The minimum direct gap and density of 10 crystals of space group R3 were obtained from PBEsol calculations performed with VASP 6.6.1 and are collected in the table.

```
crystal    minimum direct gap (eV)  density (g/cm³)
Li7TaO6                        4.7            4.204
LuYAl2O6                       4.2            6.176
YAlO3                          4.0            4.763
LuAl2GaO6                      4.0            6.635
Al3BiO6                        2.8            6.407
MgZn5S6                        2.3            3.800
KV2HO6                         2.2            3.192
Na2TiMoO6                      2.0            4.220
ZnSn2PbO6                      1.8            7.971
Si3Ge                          0.7            3.159
```

No clear relation between the minimum direct gap and the density is apparent in this table. The mean density is 5.995 g/cm³ for the 4 crystals that contain aluminium and 4.424 g/cm³ for those that do not. Of all entries, ZnSn2PbO6 has the highest density and Si3Ge the lowest, with 7.971 g/cm³ and 3.159 g/cm³ respectively.